Computed values: density and mean nearest-neighbour distance of crystals that contain copper

Below are the density and mean nearest-neighbour distance of 10 crystals that contain copper. We calculated them with PET-MAD-S 1.6, using UPET. The mean atomic mass is not a calculated result. It follows directly from the formula.

```json
[
  {"crystal": "CuHgAs", "structure": "P4/nmm", "density (g/cm³)": 10.2, "mean nearest-neighbour distance (Å)": 2.466, "mean atomic mass (u)": 113},
  {"crystal": "In2Cu2Te3S", "structure": "C2", "density (g/cm³)": 5.8, "mean nearest-neighbour distance (Å)": 2.466, "mean atomic mass (u)": 96},
  {"crystal": "CuTe", "structure": "P6_3/mmc", "density (g/cm³)": 6.3, "mean nearest-neighbour distance (Å)": 2.536, "mean atomic mass (u)": 96},
  {"crystal": "SrCaCu2Sb2", "structure": "P-3m1", "density (g/cm³)": 5.6, "mean nearest-neighbour distance (Å)": 2.831, "mean atomic mass (u)": 83},
  {"crystal": "Ga5CuSe8", "structure": "P-42m", "density (g/cm³)": 5.2, "mean nearest-neighbour distance (Å)": 2.409, "mean atomic mass (u)": 75},
  {"crystal": "Y2Ga8Cu", "structure": "P4/mmm", "density (g/cm³)": 6.5, "mean nearest-neighbour distance (Å)": 2.764, "mean atomic mass (u)": 73},
  {"crystal": "Cs2InCuCl6", "structure": "Fm-3m", "density (g/cm³)": 4.1, "mean nearest-neighbour distance (Å)": 2.764, "mean atomic mass (u)": 66},
  {"crystal": "Na2CuBr2Cl", "structure": "P3m1", "density (g/cm³)": 3.8, "mean nearest-neighbour distance (Å)": 2.760, "mean atomic mass (u)": 51},
  {"crystal": "Mg2Cu", "structure": "Fddd", "density (g/cm³)": 3.5, "mean nearest-neighbour distance (Å)": 2.668, "mean atomic mass (u)": 37},
  {"crystal": "Na3Cu2F5", "structure": "I4/mmm", "density (g/cm³)": 4.1, "mean nearest-neighbour distance (Å)": 2.160, "mean atomic mass (u)": 29}
]
```

Crystals with a higher mean atomic mass tend to have a higher density as well. The rule is not strict. In2Cu2Te3S and Y2Ga8Cu break the pattern. With 96 u against 73 u, In2Cu2Te3S has the higher mean atomic mass. Its density of 5.8 g/cm³ is lower than the 6.5 g/cm³ of Y2Ga8Cu. Density is mean atomic mass divided by volume per atom. For In2Cu2Te3S the volume per atom is 27.729 Å³, and for Y2Ga8Cu it is 18.439 Å³. So In2Cu2Te3S is less dense, even with its heavier atoms. CuHgAs has the highest density in the table, at 10.2 g/cm³. Mg2Cu has the lowest density, at 3.5 g/cm³.